Calculated minimum direct gaps of crystals that contain oxygen

Calculations with RPBE in GPAW give the minimum direct gaps for the 10 crystals that contain oxygen in the table below. Before these calculations, the structures were relaxed with a different method, r2SCAN. We include the mean atomic mass for reference. It comes from the chemical formula, not from the calculations.

```
crystal    structure  minimum direct gap (eV)  mean atomic mass (u)
Ba2In2O5        Ima2                      1.1                  64.9
W3MoO12       P4/mmm                      0.3                  52.5
In2O3           Pnma                      0.5                  55.5
Sr2TiPbO6      Fm-3m                      2.1                  52.6
ZrTiO4         P-4m2                      2.5                  33.8
AlAgO2        Pna2_1                      1.1                  41.7
SiGeO4           I-4                      5.1                  27.5
Sr2In2O5        Ima2                      1.1                  53.9
ZrO2        P4_2/nmc                      4.0                  41.1
Na6AsPO8         P23                      3.8                  23.2
```

If we compare two crystals, the one with the larger minimum direct gap will in most cases have the lower mean atomic mass. Ba2In2O5 and W3MoO12 go against the tendency. Although the minimum direct gap of Ba2In2O5 is larger (1.1 eV versus 0.3 eV), its mean atomic mass is higher than that of W3MoO12 (64.9 u versus 52.5 u). Likewise, Sr2TiPbO6 has a larger minimum direct gap than AlAgO2 (2.1 eV and 1.1 eV), while its mean atomic mass is higher: 52.6 u for Sr2TiPbO6 and 41.7 u for AlAgO2. The minimum direct gap ranges from 0.3 eV for W3MoO12 up to 5.1 eV for SiGeO4.